### Calculated density of states near the Fermi level, defect formation energy and outward shift of the neighbours for point defects in crystals that contain nitrogen

For 12 point defects in crystals that contain nitrogen, the density of states near the Fermi level, defect formation energy and outward shift of the neighbours were calculated with PBEsol using the unnamed plane-wave code, and the results are collected in the table below.

| crystal | crystal structure | defect | DOS within 0.4 eV of the Fermi level (states/eV per atom) | defect formation energy (eV) | mean outward shift of neighbours (Å) |
|---|---|---|---|---|---|
| Al6PN5 | P3m1 | N vacancy (site 1 of 5), cell of 35 atoms | 0.180 | 5.33 | 0.00 |
| Sc5N4 | R-3m | Sc vacancy (site 1 of 3), cell of 35 atoms | 0.205 | 3.06 | 0.12 |
| TaNb4N5 | P-6m2 | Nb vacancy (site 1 of 2), cell of 39 atoms | 0.235 | 3.97 | 0.08 |
| Zr3HfN4 | Imm2 | Hf vacancy, cell of 31 atoms | 0.270 | 4.67 | 0.11 |
| Ti2CN | C2/m | C vacancy, cell of 31 atoms | 0.312 | 0.69 | 0.10 |
| Hf3Nb2CN4 | R-3m | Nb-on-Hf antisite (site 2 of 2), cell of 40 atoms | 0.341 | 1.32 | 0.03 |
| HfTi3CN3 | R3m | N vacancy (site 3 of 3), +4.5% biaxial strain in the (0001) plane, cell of 31 atoms | 0.372 | 2.98 | 0.06 |
| Hf3N2 | R-3m | N vacancy, cell of 34 atoms | 0.421 | 3.81 | 0.04 |
| NbMoN2 | P-6m2 | Mo-on-Nb antisite, cell of 48 atoms | 0.546 | 1.67 | -0.03 |
| ZrHfTa2N2 | P4mm | Ta-on-Hf antisite, cell of 24 atoms | 0.551 | 0.42 | -0.04 |
| AlTlNi6N2 | P4/mmm | Ni vacancy (14-fold site), cell of 39 atoms | 0.572 | 0.80 | -0.02 |
| ScCu2N2Cl | P-6m2 | Cl-on-N antisite, cell of 24 atoms | 0.678 | -1.87 | 0.26 |

There is a general tendency for the defect formation energy to fall as the density of states near the Fermi level rises: a higher density of states near the Fermi level mostly goes with a lower defect formation energy. Compare the N vacancy in Hf3N2 with the C vacancy in Ti2CN: the N vacancy in Hf3N2 has the higher density of states near the Fermi level (0.421 states/eV per atom against 0.312 states/eV per atom) but the higher defect formation energy (3.81 eV against 0.69 eV). Of the crystals in the table, the N vacancy in Al6PN5 has the highest defect formation energy (5.33 eV) and the Cl-on-N antisite in ScCu2N2Cl the lowest defect formation energy (-1.87 eV). The defect energies are for neutral defects, with atoms exchanged with the pure elements.